The table below lists the minimum direct gap, ionisation energy and electron affinity of 7 films with (110) faces that contain selenium, all calculated with PBEsol in VASP. The geometries were taken from an earlier relaxation with PBE.

\begin{tabular}{lrrrrr}
\hline
crystal & crystal structure & film & minimum direct gap (eV) & ionisation energy (eV) & electron affinity (eV) \\
\hline
InCuSe2(110) & I-42d & 8.3 Å & 0.6 & 5.1 & 4.5 \\
Sb4Te3Se3(110) & C2/m & 14.0 Å & 0.6 & 5.0 & 4.4 \\
Pb6SeS5(110) & P2/m & 11.1 Å & 0.8 & 4.9 & 4.1 \\
GaCuSe2(110) & I-42d & 8.0 Å & 1.0 & 5.2 & 4.2 \\
GeSe2(110) & I-42d & 10.7 Å & 1.4 & 6.1 & 4.7 \\
Li3PSe2S2(110) & Fmm2 & 14.4 Å & 2.1 & 6.0 & 3.9 \\
AlAgSe2(110) & I-42d & 4.3 Å & 2.9 & 6.2 & 3.6 \\
\hline
\end{tabular}

On the whole, the ionisation energy follows the minimum direct gap: where the minimum direct gap is larger, the ionisation energy tends to be higher too. The tendency does not hold for Pb6SeS5(110) and InCuSe2(110). Although the minimum direct gap of Pb6SeS5(110) is larger (0.8 eV against 0.6 eV), its ionisation energy is lower than that of InCuSe2(110) (4.9 eV against 5.1 eV).